In this section I turn to 11 point defects in crystals that contain oxygen. Their maximum atomic spin moment and maximum gap near the Fermi level, as listed below, come from calculations with PBEsol that I carried out in VASP.

| crystal | crystal structure | defect | max. spin moment of an atom (μB) | max. gap near the Fermi level (eV) |
|---|---|---|---|---|
| Y2TaNbO8 | P2 | Y vacancy (site 2 of 2), cell of 23 atoms | 0.143 | 3.48 |
| LaYO3 | P3m1 | 16.7% Zr | 0.161 | 3.21 |
| Zr2HfTiO8 | I-42m | Zr vacancy, cell of 23 atoms | 0.428 | 2.97 |
| LuScSi2O7 | C2 | P-doped, cell of 33 atoms | 0.330 | 2.56 |
| Li8PbO6 | R-3 | Li vacancy (3-fold site), cell of 29 atoms | 0.122 | 2.45 |
| SiGeSn2O8 | P2 | Al-doped, cell of 48 atoms | 0.090 | 2.13 |
| ScTaO4 | Cmmm | N-doped, −3% biaxial strain in the (100) plane, cell of 24 atoms | 0.416 | 1.92 |
| NaSbO3 | R-3 | Sb vacancy, cell of 39 atoms | 0.579 | 1.86 |
| GaInO3 | Cm | In vacancy (6-fold site), cell of 29 atoms | 0.485 | 0.61 |
| GeNi2O4 | spinel | Ga-doped, cell of 28 atoms | 1.489 | 0.32 |
| Mn3O4 | I4_1/amd | Cd-doped, cell of 28 atoms | 4.055 | 0.27 |

By and large, maximum atomic spin moment and maximum gap near the Fermi level run against each other in this table. I note an exception in LaYO3 with 16.7% Zr and Al-doped SiGeSn2O8. Although LaYO3 with 16.7% Zr has a larger maximum atomic spin moment (0.161 μB) than Al-doped SiGeSn2O8 (0.090 μB), its maximum gap near the Fermi level of 3.21 eV is larger than the 2.13 eV found for Al-doped SiGeSn2O8. The Zr vacancy in Zr2HfTiO8 and the Li vacancy in Li8PbO6 also run against the tendency: the maximum atomic spin moment is 0.428 μB for the Zr vacancy in Zr2HfTiO8 and 0.122 μB for the Li vacancy in Li8PbO6, yet the maximum gap near the Fermi level is 2.97 eV for the Zr vacancy in Zr2HfTiO8 and 2.45 eV for the Li vacancy in Li8PbO6, so the maximum gap near the Fermi level of the Zr vacancy in Zr2HfTiO8 is larger. The largest maximum gap near the Fermi level in the table belongs to the Y vacancy in Y2TaNbO8 and the smallest to Cd-doped Mn3O4.